**Work function and maximum atomic spin moment across films that contain nickel**

The table lists the work function and maximum atomic spin moment of 9 films that contain nickel, all calculated with PBE in SIESTA 5.4.2.

| crystal | crystal structure | film | work function (eV) | max. spin moment of an atom (μB) |
|---|---|---|---|---|
| AlCoNi(11-20) | P3m1 | 6.5 Å | 4.06 | 1.595 |
| CoNi(111) | – | 8 Å, Ni at the surface | 4.75 | 1.699 |
| NiAu(110) | P4/mmm | 8.3 Å | 4.81 | 0.525 |
| NiPd(11-20) | R-3m | 4.0 Å | 4.31 | 0.957 |
| Fe4Ni(110) | I4/m | 13.5 Å | 3.56 | 3.146 |
| CoNi3PdPt(100) | – | 13 Å, Pd at the surface | 4.80 | 1.951 |
| AlNi6Pt(111) | – | 8 Å, Al at the surface | 4.82 | 0.495 |
| Ni3Cu(100) | I4/mmm | 7.1 Å | 4.60 | 0.698 |
| FeNi(010) | Cmmm | 21.5 Å | 4.16 | 3.049 |

The work function and the maximum atomic spin moment mostly move in opposite directions in this table. One exception involves CoNi3PdPt(100) and NiPd(11-20). Although CoNi3PdPt(100) has the larger work function, with 4.80 eV against 4.31 eV, its maximum atomic spin moment of 1.951 μB is larger than that of NiPd(11-20), 0.957 μB. Of all entries, Fe4Ni(110) shows the largest maximum atomic spin moment (3.146 μB), while AlNi6Pt(111) shows the smallest (0.495 μB). The work function hardly separates CoNi3PdPt(100) from AlNi6Pt(111), at 4.80 eV and 4.82 eV, while the maximum atomic spin moment does, at 1.951 μB and 0.495 μB.